The following table gives calculated degree of spin polarisation near the Fermi level, density and maximum atomic spin moment for 11 crystals of four elements. The calculations used PBEsol and were carried out in VASP 6.6.1.

```
crystal     structure  degree of spin polarisation (%)  density (g/cm³)  max. spin moment of an atom (μB)
NiPd2Pt2Ge       Pmmm                               37             13.0                               0.6
AlInCo6N2      P4/mmm                               19              8.3                               0.8
Mn2CoNiSb2        R3m                               97              8.2                               3.4
MnCrGeP          P3m1                               47              7.1                               1.1
Sr2CoWO6         I4/m                               99              7.0                               2.6
LaFe2SbO6         R32                               64              7.0                               2.6
La2VCuO6       P4/mmm                               53              7.0                               0.6
Sr2FeCoO6      P4/mmm                               56              5.9                               2.7
VCrSiC            R3m                                6              5.5                               0.3
SrCoPO2        P4/mmm                               40              5.1                               1.0
Rb2MnAgF6       Fm-3m                              100              4.7                               3.7
```

Of the crystals listed, Rb2MnAgF6 has the largest maximum atomic spin moment (3.7 μB) and VCrSiC has the smallest maximum atomic spin moment (0.3 μB). Sorting by degree of spin polarisation near the Fermi level and by maximum atomic spin moment gives broadly similar orders, since crystals with a higher degree of spin polarisation near the Fermi level tend to have a larger maximum atomic spin moment. When La2VCuO6 and SrCoPO2 are compared, the tendency is reversed: La2VCuO6 has the higher degree of spin polarisation near the Fermi level, 53 % against 40 %, yet its maximum atomic spin moment is smaller, 0.6 μB against 1.0 μB. For the 3 crystals that contain manganese, the mean maximum atomic spin moment comes to 2.7 μB. For all others it comes to 1.4 μB.